Calculated values of the layer spacing and ionisation energy are reported here for 7 sheets that contain sulfur. All calculations were carried out in VASP at the LDA level.

| crystal | form | layer spacing (Å) | ionisation energy (eV) |
|---|---|---|---|
| Bi2Te2S | 2 layers | 9.72 | 5.31 |
| ZrS2 | turned 180°, S over S | 6.20 | 6.47 |
| GaS | 3 layers | 7.63 | 5.91 |
| SnSeS | 2 layers | 5.69 | 6.13 |
| MoS2 | 3 layers | 6.00 | 5.50 |
| PtS2 | 3 layers | 4.59 | 5.49 |
| ZrSeS | 4 layers | 5.79 | 5.90 |

The values show no evident connection between the ionisation energy and the layer spacing. Of all entries, ZrS2 has the highest ionisation energy, at 6.47 eV, while Bi2Te2S has the lowest, at 5.31 eV.